**Calculated distance to the site's neighbours and change in volume per atom for point defects in crystals that contain cadmium**

Using VASP 6.6.1 with PBE, we computed the distance to the site's neighbours and change in volume per atom of 6 point defects in crystals that contain cadmium. The results are listed in the table.

| crystal | crystal structure | defect | mean distance to neighbours (Å) | change in volume (%) |
|---|---|---|---|---|
| Mg2Zn3CdS6 | P3m1 | Cu-doped, cell of 36 atoms | 2.32 | −1.3 |
| HgCdSe2 | P-4m2 | 25% Al, +0.5% biaxial strain in the (001) plane | 2.49 | −1.3 |
| MgCdSe2 | P3m1 | 12.5% P | 2.54 | −0.9 |
| MgZn2Cd3S6 | P3m1 | Al-doped, cell of 36 atoms | 2.34 | 1.2 |
| Cd3TeSeS | P3m1 | 16.7% I | 3.11 | 3.2 |
| Mg4CdS5 | R3m | 6.67% I | 2.99 | 4.8 |

I found that a larger change in volume per atom usually went together with a larger distance to the site's neighbours. An exception to this was Al-doped MgZn2Cd3S6: its change in volume per atom (1.2 %) was larger than that of HgCdSe2 with 25% Al (−1.3 %), but its distance to the site's neighbours (2.34 Å) was smaller than that of HgCdSe2 with 25% Al (2.49 Å). Cd3TeSeS with 16.7% I had the largest distance to the site's neighbours of all the crystals, 3.11 Å, whereas the distance to the site's neighbours of Cu-doped Mg2Zn3CdS6 was the smallest, 2.32 Å.